**Calculated distance to the site's neighbours and substitution energy of point defects in crystals that contain tellurium**

Calculations with PET-MAD-S 1.6 in UPET gave the distance to the site's neighbours and substitution energy of the 18 point defects in crystals that contain tellurium shown below.

```
crystal       crystal structure                             defect  mean distance to neighbours (Å)  substitution energy (eV)
BaYAgTe3                   Cmcm         Sr-doped, cell of 36 atoms                             3.66                      0.54
LaAlTe3                   I-4m2         Ba-doped, cell of 25 atoms                             3.35                      0.46
La4InTe3                 I4/mmm         Pb-doped, cell of 32 atoms                             3.24                     −0.92
SnPb3Te3Se               P4/mmm         Bi-doped, cell of 32 atoms                             3.17                      0.92
PbTe                  rock salt         Au-doped, cell of 32 atoms                             3.14                      1.72
ScBi2SbTe6                    –  Ga-doped, sheet, cell of 20 atoms                             3.11                      0.23
SnPb2TeSe2                 C2/m         Ga-doped, cell of 30 atoms                             3.08                      0.19
In2Hg5Te8                 I-4m2         Tl-doped, cell of 30 atoms                             2.89                      0.03
Cu3SbTe4                  I-42m         Ag-doped, cell of 32 atoms                             2.74                      0.21
HfTeS                         –  Cl-doped, sheet, cell of 36 atoms                             2.70                     −1.74
Ga7Te10                     R32         Sb-doped, cell of 34 atoms                             2.64                      1.03
Cu2HgSiTe4                I-42m         Al-doped, cell of 32 atoms                             2.61                     −1.24
Zn4Hg2Te3Se3               P3m1         Sb-doped, cell of 36 atoms                             2.59                      1.20
Hf2Sn2TeS7                   Cm         Sc-doped, cell of 24 atoms                             2.58                      0.35
Cd7HgTe2Se6                Amm2         As-doped, cell of 32 atoms                             2.56                      1.74
PdTeSe                     P3m1          S-doped, cell of 27 atoms                             2.48                      0.15
PtTeSe                     P3m1          P-doped, cell of 27 atoms                             2.45                      0.55
Bi2TeO2                  I4/mmm         Sn-doped, cell of 25 atoms                             2.28                      0.07
```

Sorting by distance to the site's neighbours gives no consistent order in substitution energy. The 3 crystals that contain lead have a mean distance to the site's neighbours of 3.13 Å, against 2.79 Å for the others. Sr-doped BaYAgTe3 shows the largest distance to the site's neighbours of the set, 3.66 Å, and Sn-doped Bi2TeO2 the smallest, 2.28 Å. Al-doped Cu2HgSiTe4 and Sc-doped Hf2Sn2TeS7 have nearly the same distance to the site's neighbours, 2.61 Å and 2.58 Å, but clearly different substitution energies, −1.24 eV and 0.35 eV.